**Density, Poisson's ratio and volume per atom computed for a set of crystals that contain oxygen**

The table lists 15 crystals that contain oxygen with their density, Poisson's ratio and volume per atom. We calculated these values with MACE-MPA-0+D3(BJ), using MACE.

```
crystal    structure  density (g/cm³)  Poisson's ratio  volume per atom (Å³)
Ba2HfTiO6     P4/mmm              7.2            0.244                  13.7
Sr2ScNbO6      Fm-3m              5.0            0.252                  13.5
BaSrSO        P4/mmm              4.6            0.254                  24.7
SiGeSn2O8       Pmmm              6.1            0.272                  10.5
HfSiO4        Pmn2_1              7.4            0.273                  10.1
MgTiO3           R3c              3.9            0.286                  10.3
YBiSbBrO4     I4/mmm              7.1            0.288                  16.6
HfGeO4            Pc              8.3            0.307                  10.5
ScGa2InO6         R3              6.0            0.309                  11.0
Ta3SbO10          Pm              6.9            0.321                  14.1
MgZnH4O4        P2/m              3.2            0.326                   8.1
ScNbGe2O8      I-4m2              5.0            0.340                  11.5
ZnCdSiO4        Pmma              5.7            0.343                  11.2
Mg3CdO4         Amm2              3.8            0.366                  13.5
Zn5Hg3O8          Pm              7.8            0.401                  14.1
```

Zn5Hg3O8 has the highest Poisson's ratio in the table, at 0.401. Ba2HfTiO6 has the lowest, at 0.244. The density and the Poisson's ratio show no clear relation in this table. Averaged over the 3 crystals that contain zinc, the Poisson's ratio is 0.357. The other crystals give a mean of 0.293.